Crystals that contain magnesium: band gap and volume per atom

The table lists the band gap and volume per atom of 9 crystals that contain magnesium. The values were calculated with PBEsol in Quantum ESPRESSO. Calculations with PBEsol usually underestimate band gaps compared with measurement. These calculations do not tell whether each crystal can be made. Some are known only on paper.

| crystal | structure | band gap (eV) | volume per atom (Å³) |
|---|---|---|---|
| MgGa2O4 | R3m | 2.59 | 10.293 |
| Mg4GePb | P4/mmm | 0.00 | 23.927 |
| Sr3MgFe2O6 | P4/mmm | 0.00 | 13.165 |
| MgSn3 | Cmmm | 0.00 | 25.026 |
| MgHF | half-Heusler | 4.13 | 9.611 |
| Mg2GeSnO6 | C2/m | 2.31 | 10.061 |
| MgSiO3 | R-3 | 6.03 | 8.850 |
| Mg2Ga3InO8 | R-3m | 2.67 | 11.018 |
| Mg4GaRe | F-43m | 0.00 | 17.859 |

Among these crystals, the volume per atom is largest for MgSn3 and smallest for MgSiO3. The values are 25.026 Å³ and 8.850 Å³. Most crystals with a larger band gap show a smaller volume per atom. Mg2Ga3InO8 goes against this tendency when set beside Mg2GeSnO6. Its band gap is larger (2.67 eV against 2.31 eV). Its volume per atom is larger (11.018 Å³ against 10.061 Å³). The table holds 5 crystals that contain oxygen. The mean volume per atom is 10.677 Å³ for these and 19.106 Å³ for the rest.